For 13 crystals that contain barium, the band gap and formation energy were calculated at the PBEsol level in Quantum ESPRESSO 7.5. The results are tabulated below.

| crystal | structure | band gap (eV) | formation energy (eV/atom) |
|---|---|---|---|
| Ba3Nb2SnO9 | P4/mmm | 0.000 | -2.715 |
| Ba3Ti2SnO9 | Pmm2 | 2.297 | -2.914 |
| Ba2CaTa3O9 | P-3m1 | 0.000 | -2.942 |
| BaPtAs | P2_13 | 0.000 | -0.986 |
| BaTiPt4 | F-43m | 0.000 | -0.355 |
| Ba2TiRuO6 | Fm-3m | 0.000 | -2.559 |
| BaSrZrNbO6 | F-43m | 0.000 | -3.145 |
| BaFe2P2 | I4/mmm | 0.000 | -0.891 |
| Ba3BiN | P6_3/mmc | 0.641 | -0.890 |
| BaSi2 | P6/mmm | 0.000 | -0.405 |
| BaLiBi | P-6m2 | 0.299 | -0.817 |
| Ba3HfTi2O9 | P4/mmm | 1.789 | -3.296 |
| Ba3HfNb2O9 | P4/mmm | 0.000 | -3.114 |

The data showed no consistent trend between the formation energy and the band gap.